Table of band gap and formation energy for crystals of space group C2

Here we collect the band gap and formation energy of 10 crystals of space group C2. The values come from calculations with LDA, run in GPAW. The mean atomic mass comes from the chemical formula, not from the calculations.

| crystal | band gap (eV) | mean atomic mass (u) | formation energy (eV/atom) |
|---|---|---|---|
| Si3SnO8 | 3.5 | 27.6 | -2.6592 |
| Si3Ge3N8 | 3.2 | 29.6 | -0.8062 |
| Hf2SiGe3N8 | 2.9 | 51.1 | -0.9197 |
| HfSi2Ge3N8 | 1.9 | 40.3 | -0.8284 |
| Al5GaSb4As2 | 0.8 | 70.1 | -0.2208 |
| ScSbTe3 | 0.3 | 109.9 | -0.5431 |
| BiSbTe3 | 0.0 | 142.7 | -0.0393 |
| HfTiSi3Ge | 0.0 | 63.9 | -0.5732 |
| Cu2NCl | 0.0 | 44.1 | 0.1625 |
| Tl2Cu2Se3S | 0.0 | 100.6 | -0.2426 |

Crystals with a higher formation energy mostly have a smaller band gap. Al5GaSb4As2 and HfTiSi3Ge go against this trend. Al5GaSb4As2 has the higher formation energy of the two, -0.2208 eV/atom against -0.5732 eV/atom. Yet its band gap is larger: 0.8 eV against 0.0 eV. The mean band gap is 2.3 eV for the 5 crystals that contain silicon. It is 0.2 eV for the remaining ones.

Not all of these crystals may be possible to make. The calculations do not settle this, and some exist only on paper.